**Minimum direct gap and electron affinity of sheets that contain selenium**

Calculations with HSE06@PBE, performed in GPAW 26.7.0, provide the minimum direct gap and electron affinity of the 10 sheets that contain selenium tabulated below. The crystal structures had been relaxed with rev-vdW-DF2 beforehand.

| crystal | form | minimum direct gap (eV) | electron affinity (eV) |
|---|---|---|---|
| PbSeO3 | single layer | 5.011 | 2.0 |
| PdSeO3 | 2 layers | 2.812 | 3.8 |
| ZrSeS | 2 layers | 2.328 | 4.8 |
| WSe2 | turned 180°, Se over a hollow | 2.259 | 3.3 |
| ZrSe2 | 4 layers | 2.099 | 4.8 |
| WMoTe2Se2 | 2 layers | 1.544 | 3.5 |
| PbSe | 4 layers | 1.359 | 3.4 |
| PtSn3Se8 | 2 layers | 1.301 | 4.9 |
| Sb4Te3Se3 | single layer | 1.254 | 4.3 |
| Sn2TeSe | 2 layers | 1.045 | 3.4 |

Comparing the columns for electron affinity and minimum direct gap reveals no consistent trend.